# Density and mean nearest-neighbour distance calculated for crystals of space group C2/c that contain oxygen

The following table gives density and mean nearest-neighbour distance for 13 crystals of space group C2/c that contain oxygen. The values were obtained with CHGNet 0.3.0, as implemented in the chgnet package. Unlike the other columns, the mean atomic mass requires no calculation beyond the formula.

<table>
<tr><th>crystal</th><th>mean atomic mass (u)</th><th>density (g/cm³)</th><th>mean nearest-neighbour distance (Å)</th></tr>
<tr><td>Ag2PbO2</td><td>91.0</td><td>8.16</td><td>2.1569</td></tr>
<tr><td>LuTaO4</td><td>70.0</td><td>9.69</td><td>1.9745</td></tr>
<tr><td>Ta2O5</td><td>63.1</td><td>8.40</td><td>1.9127</td></tr>
<tr><td>InCuW2O8</td><td>56.2</td><td>7.56</td><td>1.9274</td></tr>
<tr><td>GaCuW2O8</td><td>52.4</td><td>7.70</td><td>1.9190</td></tr>
<tr><td>LaNbO4</td><td>49.3</td><td>5.69</td><td>1.9989</td></tr>
<tr><td>La2SO6</td><td>45.1</td><td>5.38</td><td>1.8848</td></tr>
<tr><td>Nb2O5</td><td>38.0</td><td>4.91</td><td>1.8800</td></tr>
<tr><td>V2O5</td><td>26.0</td><td>4.02</td><td>1.7343</td></tr>
<tr><td>SrAl4O7</td><td>25.6</td><td>3.15</td><td>1.8263</td></tr>
<tr><td>NaVO3</td><td>24.4</td><td>2.68</td><td>1.8479</td></tr>
<tr><td>Li2TiO3</td><td>18.3</td><td>3.39</td><td>2.0013</td></tr>
<tr><td>NaMgBO3</td><td>17.7</td><td>2.84</td><td>1.6950</td></tr>
</table>

In general, the density is higher where the mean atomic mass is higher. The tendency fails for Ag2PbO2 and LuTaO4. Although Ag2PbO2 has the higher mean atomic mass, 91.0 u against 70.0 u, its density of 8.16 g/cm³ is lower than the 9.69 g/cm³ of LuTaO4. Although its atoms are heavier, Ag2PbO2 is less dense than LuTaO4 because they take up more room, with a volume per atom of 18.516 Å³ against 11.988 Å³.